# Fermi velocity and density of states near the Fermi level in a set of crystals of space group Cmm2

For 6 crystals of space group Cmm2, the Fermi velocity and density of states near the Fermi level were calculated with WC using FLEUR, and the results are collected in the table below. The crystal structures were relaxed beforehand with PBEsol, a different method from the one used for the values here. The column for mean atomic mass follows from each formula alone and is independent of the calculations.

```
crystal  mean Fermi velocity (×10⁵ m/s)  mean atomic mass (u)  DOS within 0.2 eV of the Fermi level (states/eV per atom)
TaW2Mo                              7.4                161.15                                                       0.39
TaWMo2                              7.1                139.17                                                       0.44
TaNbMo2                             6.2                116.44                                                       0.64
TaNbW2                              6.0                160.38                                                       0.64
TaAgW2                              4.9                164.12                                                       0.59
TiTaW2                              3.6                149.12                                                       1.12
```

The Fermi velocity and the density of states near the Fermi level broadly move in opposite directions: entries whose Fermi velocity is higher mostly have a density of states near the Fermi level that is lower. One departure from the trend involves TaNbMo2 and TaAgW2. The Fermi velocity is 6.2 ×10⁵ m/s for TaNbMo2 and 4.9 ×10⁵ m/s for TaAgW2, whereas the density of states near the Fermi level is 0.64 states/eV per atom and 0.59 states/eV per atom respectively, so the density of states near the Fermi level of TaNbMo2 is higher despite its higher Fermi velocity. Averaged over the 3 crystals that contain molybdenum, the density of states near the Fermi level is 0.49 states/eV per atom. For the remaining crystals the average is 0.78 states/eV per atom.